Computed band gaps of crystals of space group Pnma

The table gives band gaps of 8 crystals of space group Pnma. These are calculated values, obtained with LDA in FLEUR. All geometries come from a prior relaxation with rev-vdW-DF2. Mean atomic mass comes from the chemical formula, not from the calculations.

| crystal | mean atomic mass (u) | band gap (eV) |
|---|---|---|
| Sn2S3 | 66.7 | 0.420 |
| GeTe | 100.1 | 0.440 |
| SnS | 75.4 | 0.732 |
| HgO | 108.3 | 0.995 |
| SnI2 | 124.2 | 1.736 |
| PbBr2 | 122.3 | 2.277 |
| SnCl2 | 63.2 | 2.933 |
| GeF2 | 36.9 | 4.001 |

No clear link between the band gap and the mean atomic mass appears in these results.

With LDA, calculated band gaps usually come out smaller than measured ones.